### Mean nearest-neighbour distance and density of states near the Fermi level of crystals that contain tantalum

The mean nearest-neighbour distance and density of states near the Fermi level below are computed values. We got them with PBEsol in GPAW, for 8 crystals that contain tantalum. The mean atomic mass isn't a calculated result. It follows straight from the formula.

<table>
<tr><th>crystal</th><th>structure</th><th>mean nearest-neighbour distance (Å)</th><th>DOS within 0.2 eV of the Fermi level (states/eV per atom)</th><th>mean atomic mass (u)</th></tr>
<tr><td>LuTaZnPt</td><td>P4mm</td><td>2.795</td><td>0.68</td><td>154.09</td></tr>
<tr><td>TaWSe4</td><td>Cmmm</td><td>2.503</td><td>0.66</td><td>113.45</td></tr>
<tr><td>TaGe</td><td>rock salt</td><td>2.603</td><td>0.60</td><td>126.79</td></tr>
<tr><td>TaVSi2</td><td>Pmmm</td><td>2.540</td><td>0.59</td><td>72.02</td></tr>
<tr><td>HfTaMoC3</td><td>P3m1</td><td>2.213</td><td>0.40</td><td>81.90</td></tr>
<tr><td>TiTaC2</td><td>R-3m</td><td>2.182</td><td>0.30</td><td>63.21</td></tr>
<tr><td>HfTa2C3</td><td>I4/mmm</td><td>2.227</td><td>0.29</td><td>96.07</td></tr>
<tr><td>TaNb2N3</td><td>Cm</td><td>2.209</td><td>0.09</td><td>68.13</td></tr>
</table>

Now compare the mean atomic mass with the mean nearest-neighbour distance. A higher mean atomic mass mostly comes with a larger mean nearest-neighbour distance. Here's an exception. The mean atomic mass of HfTa2C3, 96.07 u, is higher than the 72.02 u of TaVSi2. Even so, the mean nearest-neighbour distance of HfTa2C3 is smaller: 2.227 Å, where TaVSi2 has 2.540 Å. For the mean nearest-neighbour distance, the two ends are LuTaZnPt at 2.795 Å and TiTaC2 at 2.182 Å.